Crystals of space group P4/mmm and their calculated mean nearest-neighbour distance and density of states near the Fermi level

Below are the mean nearest-neighbour distance and density of states near the Fermi level of 8 crystals of space group P4/mmm. They were calculated with vdW-DF-cx. The program was SIESTA. The column for mean atomic mass needs no calculation. It is taken from the chemical formula.

| crystal | mean atomic mass (u) | mean nearest-neighbour distance (Å) | DOS within 0.2 eV of the Fermi level (states/eV per atom) |
|---|---|---|---|
| Ni2Ru3 | 84.12 | 2.57 | 1.3 |
| NiPtMo6 | 103.68 | 2.71 | 0.8 |
| TiAlBi2O6 | 58.88 | 2.08 | 0.3 |
| Co6NiPt | 75.92 | 2.47 | 1.1 |
| TaNbP2 | 83.95 | 2.52 | 0.7 |
| TiAl | 37.42 | 2.81 | 0.9 |
| AlIrBi2O6 | 73.32 | 2.08 | 0.3 |
| LiCdH2 | 30.34 | 2.09 | 0.2 |

Where the mean nearest-neighbour distance is larger, the density of states near the Fermi level is usually higher too. Compare NiPtMo6 with Co6NiPt. The mean nearest-neighbour distance is larger for NiPtMo6 (2.71 Å against 2.47 Å). The density of states near the Fermi level is lower for NiPtMo6 (0.8 states/eV per atom against 1.1 states/eV per atom). This runs against the tendency. The density of states near the Fermi level ranges from 0.2 states/eV per atom for LiCdH2 to 1.3 states/eV per atom for Ni2Ru3.